### Calculated density of states near the Fermi level and net spin moment per atom of crystals of three elements

The following values of density of states near the Fermi level and net spin moment per atom were obtained from SCAN calculations in GPAW 26.7.0 for 8 crystals of three elements. Before these calculations, the structures were relaxed with PBE. The mean atomic mass is given by the formula of each crystal and does not come from the calculations.

| crystal | structure | DOS within 0.2 eV of the Fermi level (states/eV per atom) | mean atomic mass (u) | net moment per atom (μB) |
|---|---|---|---|---|
| Fe2PI | P-6m2 | 1.177 | 67.4 | 1.33 |
| Co4Ni3Mo | P-4m2 | 0.763 | 63.5 | 0.84 |
| CsMn2P2 | I4/mmm | 0.496 | 60.9 | 0.85 |
| MnAl4Au | I422 | 0.361 | 60.0 | 0.43 |
| MnCo4Ni3 | P-4m2 | 0.700 | 58.3 | 1.59 |
| CoNiSi2 | Pmm2 | 0.231 | 43.4 | 0.12 |
| Mn3FeSi4 | R3 | 0.341 | 41.6 | 0.88 |
| CoBC | P-6m2 | 0.325 | 27.3 | 0.62 |

The table shows a tendency for the net spin moment per atom to be larger in crystals whose density of states near the Fermi level is higher. One exception concerns Co4Ni3Mo and Mn3FeSi4. The density of states near the Fermi level is higher for Co4Ni3Mo (0.763 states/eV per atom) than for Mn3FeSi4 (0.341 states/eV per atom), while the net spin moment per atom of Co4Ni3Mo, at 0.84 μB, is smaller than that of Mn3FeSi4, at 0.88 μB.